## Volume per atom and band gap of crystals that contain zirconium

This file holds volume per atom and band gap for 11 crystals that contain zirconium. The values come from WC calculations run in SIESTA.

| crystal | volume per atom (Å³) | band gap (eV) |
|---|---|---|
| Zr2Nb2RuN5 (R3m) | 10.91 | 0.00 |
| ZrCu (CsCl type) | 16.78 | 0.00 |
| ZrHfSeC (R3m) | 16.10 | 0.00 |
| ZrNb7N8 (P2/m) | 10.81 | 0.00 |
| ZrWN2 (P-3m1) | 10.98 | 0.00 |
| ZrTiO4 (Pmc2_1) | 18.03 | 2.85 |
| PbZrO3 (R3m) | 14.53 | 2.85 |
| Ca2ZrTiO6 (I4/m) | 12.07 | 2.86 |
| Zr3HfO8 (P1) | 11.22 | 3.78 |
| ZrHfO4 (Pban) | 11.01 | 4.12 |
| ZrHfSi2O8 (I-4m2) | 10.83 | 4.65 |

Knowing the volume per atom of a crystal here does not help predict its band gap. The 3 crystals that contain nitrogen have a mean volume per atom of 10.90 Å³. The others have a mean of 13.82 Å³. Compare ZrNb7N8 (volume per atom 10.81 Å³, band gap 0.00 eV) with ZrHfSi2O8 (volume per atom 10.83 Å³, band gap 4.65 eV). The volume per atom is close, the band gap is clearly different.